What follows is a table of 10 crystals of space group I4/m. The elastic constant C44, Young's modulus, elastic constant C11 and density in it were calculated at the PET-OMAD-S level with UPET.

<table>
<tr><th>crystal</th><th>C44 (GPa)</th><th>Young's modulus (GPa)</th><th>C11 (GPa)</th><th>density (g/cm³)</th></tr>
<tr><td>Ba2CaWO6</td><td>34.06</td><td>136</td><td>193.66</td><td>6.7</td></tr>
<tr><td>Ba2CaMoO6</td><td>34.34</td><td>134</td><td>189.66</td><td>5.8</td></tr>
<tr><td>Nb4C5</td><td>138.82</td><td>405</td><td>477.04</td><td>6.8</td></tr>
<tr><td>Li4WO4</td><td>67.81</td><td>180</td><td>218.84</td><td>5.1</td></tr>
<tr><td>Ta4WC5</td><td>103.16</td><td>385</td><td>603.20</td><td>14.9</td></tr>
<tr><td>Li4SnO4</td><td>5.89</td><td>47</td><td>91.76</td><td>3.5</td></tr>
<tr><td>Cs5Br4Cl</td><td>3.14</td><td>15</td><td>26.17</td><td>3.7</td></tr>
<tr><td>Nb4CN4</td><td>112.54</td><td>357</td><td>471.81</td><td>7.2</td></tr>
<tr><td>Ni4W</td><td>136.83</td><td>259</td><td>343.17</td><td>12.3</td></tr>
<tr><td>Re5As4</td><td>59.02</td><td>145</td><td>174.70</td><td>13.7</td></tr>
</table>

Of all the entries, Cs5Br4Cl has the lowest elastic constant C11 (26.17 GPa), while Ta4WC5 has the highest (603.20 GPa). Young's modulus and elastic constant C11 broadly move in the same direction in this set: a higher Young's modulus tends to come with a higher elastic constant C11. Nb4C5 and Ta4WC5 go against the trend. The Young's modulus is higher for Nb4C5 (405 GPa versus 385 GPa), but the elastic constant C11 of Nb4C5 (477.04 GPa) is lower than that of Ta4WC5 (603.20 GPa). Averaged over the 3 crystals that contain carbon, the elastic constant C11 comes to 517.35 GPa, compared with 176.85 GPa for the remaining ones.